Computed values for sheets that contain selenium: work function and density of states near the Fermi level

The table below gives the work function and density of states near the Fermi level of 11 sheets that contain selenium, calculated with PBE in GPAW 26.7.0. The geometries were taken from an earlier relaxation with PBE+D3(BJ).

| crystal | form | work function (eV) | DOS within 0.2 eV of the Fermi level (states/eV per atom) |
|---|---|---|---|
| TaWSe4 | single layer | 5.3 | 0.56 |
| NbSe2 | single layer | 5.5 | 0.87 |
| VSbSe4 | single layer | 5.3 | 0.66 |
| TiSnSe4 | single layer | 5.6 | 0.21 |
| NbSn2Se6 | 2 layers | 5.4 | 0.22 |
| TiSn2Se6 | 2 layers | 5.5 | 0.25 |
| TiSbTe2Se2 | single layer | 5.1 | 0.35 |
| TiSe2 | single layer | 5.3 | 0.30 |
| ZrSnSe4 | 3 layers | 5.8 | 0.24 |
| TaNbPdSe6 | 2 layers | 5.2 | 0.18 |
| TaSnSe4 | 2 layers | 5.3 | 0.39 |

The work function ranges from 5.1 eV for TiSbTe2Se2 to 5.8 eV for ZrSnSe4. There is no evident connection here between work function and density of states near the Fermi level. For the 5 crystals that contain tin, the work function averages 5.5 eV. The remaining entries average 5.3 eV.